# Table of crystals of two elements with minimum direct gaps

Below are 16 crystals of two elements. The columns give their minimum direct gaps. These values come from HLE16 calculations in VASP 6.6.1. The structures used here come from a relaxation with r2SCAN. The column for mean atomic mass needs no calculation. It follows directly from the formula.

| crystal | structure | minimum direct gap (eV) | mean atomic mass (u) |
|---|---|---|---|
| BeO | zinc blende | 8.76 | 12.51 |
| SiC | zinc blende | 5.22 | 20.05 |
| HfO2 | Pca2_1 | 4.60 | 70.16 |
| SiC | P6_3mc | 4.08 | 20.05 |
| Ga2O3 | R-3c | 3.81 | 37.49 |
| MgTe | wurtzite | 3.41 | 75.95 |
| Ta2O5 | C2/c | 3.09 | 63.13 |
| CdS | wurtzite | 2.64 | 72.23 |
| In2O3 | R-3c | 2.36 | 55.53 |
| GaP | zinc blende | 2.33 | 50.35 |
| SnS2 | Fd-3m | 1.89 | 60.94 |
| BaSe3 | P-42_1m | 1.54 | 93.56 |
| HfS2 | Fd-3m | 1.12 | 80.87 |
| BaSe3 | Cmcm | 1.10 | 93.56 |
| InN | wurtzite | 0.62 | 64.41 |
| Ta2Se5 | C2/c | 0.26 | 108.11 |

Crystals with a larger minimum direct gap mostly have a lower mean atomic mass. This is a tendency, not a strict rule. Compare HfO2 with GaP. The minimum direct gap is larger for HfO2, at 4.60 eV against 2.33 eV. The mean atomic mass of HfO2, 70.16 u, is nevertheless higher than that of GaP, 50.35 u. BeO has the largest minimum direct gap in the table, at 8.76 eV. Ta2Se5 has the smallest, at 0.26 eV.